Here we compare 16 point defects in crystals that contain tin by their outward shift of the neighbours, density of states near the Fermi level and maximum shift of a host atom. The values are not measured but calculated, with r2SCAN in the unnamed code.

| crystal | crystal structure | defect | mean outward shift of neighbours (Å) | DOS within 0.4 eV of the Fermi level (states/eV per atom) | max. shift of a host atom (Å) |
|---|---|---|---|---|---|
| Si4Ge3Sn4C5 | Pm | Sn vacancy (site 1 of 4), cell of 31 atoms | 0.25 | 0.17 | 0.32 |
| GeSn2Te4 | C2/m | Ge vacancy, cell of 34 atoms | 0.06 | 0.38 | 0.25 |
| CoAu5Sn6 | P-3m1 | Au vacancy (site 3 of 3), cell of 35 atoms | −0.10 | 0.43 | 0.11 |
| Si3Ge3Sn2 | Pm | Sn-on-Si antisite (next to 1 Ge and 3 Sn), cell of 32 atoms | 0.17 | 0.08 | 0.17 |
| YSn3 | Cu3Au type | Y-on-Sn antisite, cell of 32 atoms | 0.02 | 0.51 | 0.25 |
| SiGe7Sn2 | Cm | Sn vacancy (next to 4 Ge), cell of 29 atoms | −0.36 | 0.21 | 0.51 |
| AuSn4 | C2/c | Au vacancy, cell of 29 atoms | −0.18 | 0.41 | 0.27 |
| Si6GeSnC6 | R3m | Si vacancy (site 3 of 6), cell of 41 atoms | 0.37 | 0.17 | 0.44 |
| Cu5AgSn2 | Pmm2 | Cu vacancy (site 3 of 3), cell of 31 atoms | −0.01 | 0.27 | 0.36 |
| SiGeSn2 | P3m1 | Sn-on-Ge antisite (next to 1 Ge and 3 Sn), cell of 32 atoms | 0.11 | 0.11 | 0.12 |
| Ti5SnN6 | C2/m | N vacancy (next to 2 Sn and 4 Ti), cell of 23 atoms | −0.06 | 0.44 | 0.15 |
| Si5Sn2 | R3m | Si-on-Sn antisite (site 1 of 4), cell of 42 atoms | −0.18 | 0.04 | 0.18 |
| Cu3Sn | P6_3/mmc | Sn vacancy, cell of 23 atoms | −0.07 | 0.26 | 0.16 |
| GeSn | Pmma | Sn-on-Ge antisite, cell of 32 atoms | 0.14 | 0.07 | 0.14 |
| Ge7Sn | R3m | Ge vacancy (site 1 of 7), cell of 31 atoms | −0.29 | 0.16 | 0.32 |
| Nb4Sn3 | I4/mmm | Sn vacancy (14-fold site), cell of 34 atoms | −0.04 | 0.60 | 0.13 |

The largest maximum shift of a host atom in the table belongs to the Sn vacancy in SiGe7Sn2, at 0.51 Å, and the smallest to the Au vacancy in CoAu5Sn6, at 0.11 Å. There is no obvious connection here between density of states near the Fermi level and maximum shift of a host atom.